## Table of Debye temperature, longitudinal speed of sound, Poisson's ratio and volume per atom for crystals that contain hafnium

The calculations covered 7 crystals that contain hafnium. They were done in VASP 6.6.1 with PBE. The table records the Debye temperature, longitudinal speed of sound, Poisson's ratio and volume per atom for each.

| crystal | structure | elastic Debye temperature (K) | longitudinal speed of sound (km/s) | Poisson's ratio | volume per atom (Å³) |
|---|---|---|---|---|---|
| HfTiPb2O6 | P4mm | 310.2 | 4.25 | 0.308 | 13.8 |
| HfTiSiGeO8 | I-4m2 | 599.7 | 7.58 | 0.308 | 10.9 |
| HfSiGeSnO8 | P2 | 563.0 | 6.97 | 0.303 | 10.5 |
| MgHfO3 | R-3 | 475.4 | 5.93 | 0.285 | 11.7 |
| Hf2SiGeO8 | Cmmm | 599.3 | 7.15 | 0.272 | 10.8 |
| HfN | rock salt | 492.1 | 5.91 | 0.259 | 11.7 |
| HfGeN2 | R-3m | 466.0 | 5.70 | 0.247 | 12.9 |

The volume per atom ranged from 10.5 Å³ for HfSiGeSnO8 to 13.8 Å³ for HfTiPb2O6. A larger volume per atom generally went with a lower Debye temperature. This was a tendency, not a strict rule. An exception appeared with HfTiSiGeO8. Its volume per atom of 10.9 Å³ exceeded the 10.5 Å³ of HfSiGeSnO8. Its Debye temperature of 599.7 K was nonetheless higher than that of HfSiGeSnO8, which was 563.0 K. The mean volume per atom was 10.7 Å³ for the 3 crystals that contain silicon. It was 12.5 Å³ for all other crystals.